### Calculated volume per atom and net spin moment per atom of crystals that contain tantalum

Below are 10 crystals that contain tantalum with their volume per atom and net spin moment per atom. All values were calculated with PBE using VASP.

| crystal | volume per atom (Å³) | net moment per atom (μB) |
|---|---|---|
| TaCrC2 (R-3m) | 10.09 | 0.5 |
| TaVO4 (R-3m) | 9.98 | 0.3 |
| TaNbMnNi5 (P2_1/m) | 12.60 | 0.3 |
| TaOsP2O8 (I-4) | 10.18 | 0.2 |
| TaVC2 (P3m1) | 12.59 | 0.1 |
| TiTaPb2O6 (P4/mmm) | 13.16 | 0.1 |
| Ta3Cr2C (P4_132) | 14.19 | 0.0 |
| Ta4Ni2B (Fd-3m) | 14.58 | 0.0 |
| TaBeNi3Mo (P-3m1) | 12.12 | 0.0 |
| TaNb2Fe3Si3 (Ima2) | 13.68 | 0.0 |

In most cases, the crystals with a larger volume per atom show a smaller net spin moment per atom. Compare TiTaPb2O6 with TaBeNi3Mo. Although the volume per atom of TiTaPb2O6 is larger (13.16 Å³ against 12.12 Å³), its net spin moment per atom is larger, at 0.1 μB against 0.0 μB.

Keep in mind that these results say nothing about whether each crystal can be made. Some are known only from calculations.